### Table of mean nearest-neighbour distance and density for crystals that contain nitrogen

Calculations with PBEsol in SIESTA gave the mean nearest-neighbour distance and density of the 9 crystals that contain nitrogen listed here. Unlike the other columns, the mean atomic mass was derived from the formula rather than calculated.

<table>
<tr><th>crystal</th><th>structure</th><th>mean nearest-neighbour distance (Å)</th><th>mean atomic mass (u)</th><th>density (g/cm³)</th></tr>
<tr><td>Al3In3As2N4</td><td>P3m1</td><td>2.13</td><td>52.61</td><td>5.1</td></tr>
<tr><td>Zr3HfN4</td><td>P-6m2</td><td>2.27</td><td>63.52</td><td>9.0</td></tr>
<tr><td>ScTiN2</td><td>P4/mmm</td><td>2.16</td><td>30.21</td><td>4.9</td></tr>
<tr><td>TaNb2VN4</td><td>P-6m2</td><td>2.17</td><td>59.22</td><td>9.7</td></tr>
<tr><td>HfTi2NbN4</td><td>Pmm2</td><td>2.13</td><td>52.89</td><td>8.6</td></tr>
<tr><td>Ge3N4</td><td>P6_3/m</td><td>1.85</td><td>39.13</td><td>5.1</td></tr>
<tr><td>HfTaNb2N4</td><td>P-6m2</td><td>2.20</td><td>75.16</td><td>11.7</td></tr>
<tr><td>TiAlN2</td><td>P4/mmm</td><td>2.07</td><td>25.72</td><td>4.7</td></tr>
<tr><td>AlGaB3P3N2</td><td>Cm</td><td>1.79</td><td>25.01</td><td>3.4</td></tr>
</table>

Crystals with a larger mean nearest-neighbour distance tended to have a higher mean atomic mass as well. Not every crystal followed this tendency. ScTiN2, with a mean nearest-neighbour distance of 2.16 Å, had a larger mean nearest-neighbour distance than Al3In3As2N4 (2.13 Å), yet its mean atomic mass of 30.21 u was lower than the 52.61 u of Al3In3As2N4. Although the mean nearest-neighbour distance of ScTiN2 (2.16 Å) was close to that of TaNb2VN4 (2.17 Å), the mean atomic mass differed markedly between them, 30.21 u against 59.22 u. Of the crystals listed, Zr3HfN4 had the largest mean nearest-neighbour distance, 2.27 Å, and AlGaB3P3N2 had the smallest mean nearest-neighbour distance, 1.79 Å.